## Lattice parameter b and lattice parameter c computed for crystals of space group Pmmm that contain gallium

Using CP2K 2026.2 at the PBE level, we obtain the lattice parameter b and lattice parameter c for 8 crystals of space group Pmmm that contain gallium. The table below summarizes them.

| crystal | b (Å) | c (Å) |
|---|---|---|
| BaSrGa4 | 5.01 | 7.674 |
| BaCaGa4 | 4.87 | 7.608 |
| BaMgGa4 | 4.62 | 7.514 |
| TaGaNi3Cu3 | 3.91 | 6.918 |
| LiGaS2 | 3.91 | 6.693 |
| Zn2GaInNi4 | 5.65 | 6.374 |
| ScGa2InN4 | 4.50 | 6.320 |
| Al2GaInNi4 | 5.92 | 6.066 |

In this table the lattice parameter b and the lattice parameter c show no clear relation. The series BaMgGa4 4.62 Å, BaCaGa4 4.87 Å, BaSrGa4 5.01 Å changes only one element, moving down its group, and the lattice parameter b grows at each step.

The calculations say nothing about whether all of these crystals can be made. Some of them are purely hypothetical.